The table below lists the lattice parameter a, lattice parameter b and Poisson's ratio of 10 crystals of space group P2/m that contain oxygen, calculated with PBE in the unnamed plane-wave code.

```
crystal	a (Å)	b (Å)	Poisson's ratio
Si3GeO8	4.29	2.74	0.22
SiGe3O8	4.42	2.85	0.24
SiGeSn2O8	4.59	3.03	0.27
SiSn3O8	4.65	3.12	0.29
Hf3GeO8	4.77	3.18	0.29
Zr3GeO8	4.79	3.20	0.29
ZrHf3O8	4.89	3.24	0.29
Mg3ZnO4	5.23	3.02	0.23
Mg3CdO4	5.41	3.11	0.25
Mg3HgO4	5.47	3.13	0.32
```

In this set, a larger lattice parameter b generally comes with a higher Poisson's ratio, although the relation is not strict. Compare ZrHf3O8 and Mg3HgO4. The lattice parameter b of ZrHf3O8 (3.24 Å) is larger than that of Mg3HgO4 (3.13 Å), but the Poisson's ratio of ZrHf3O8 (0.29) is lower than that of Mg3HgO4 (0.32). The Poisson's ratio grows steadily as we move down the group in Mg3ZnO4 0.23, Mg3CdO4 0.25, Mg3HgO4 0.32.